Take 9 crystals that contain oxygen. Their maximum zone-centre phonon frequency without LO shift and volume per atom were worked out with SevenNet-0 in SevenNet 0.13.0, and that is what the table shows.

| crystal | structure | max. phonon at Γ, no LO shift (cm⁻¹) | volume per atom (Å³) |
|---|---|---|---|
| CaHgSO | P6_3mc | 463.08 | 20.5 |
| TiBiO3 | R3m | 483.30 | 13.1 |
| BaZrRuPbO6 | P4mm | 640.36 | 14.3 |
| In3Cu5O4 | Cm | 659.48 | 16.0 |
| Sr3ZrRhO7 | I4mm | 660.00 | 14.6 |
| Ta2NbVO8 | Cmm2 | 716.51 | 12.1 |
| ZrTi2Pb3O9 | P4/mmm | 727.50 | 13.4 |
| LuScAl2O6 | R32 | 746.67 | 9.9 |
| NbSbH2O6 | R-3 | 1474.03 | 9.2 |

Looking across the table, a higher maximum zone-centre phonon frequency without LO shift tends to come with a smaller volume per atom. The tendency does not hold for every pair. Sr3ZrRhO7 has the higher maximum zone-centre phonon frequency without LO shift (660.00 cm⁻¹ against 483.30 cm⁻¹ for TiBiO3), yet its volume per atom of 14.6 Å³ is larger than that of TiBiO3, at 13.1 Å³. CaHgSO comes out with the largest volume per atom in the table, 20.5 Å³, while NbSbH2O6 has the smallest, 9.2 Å³.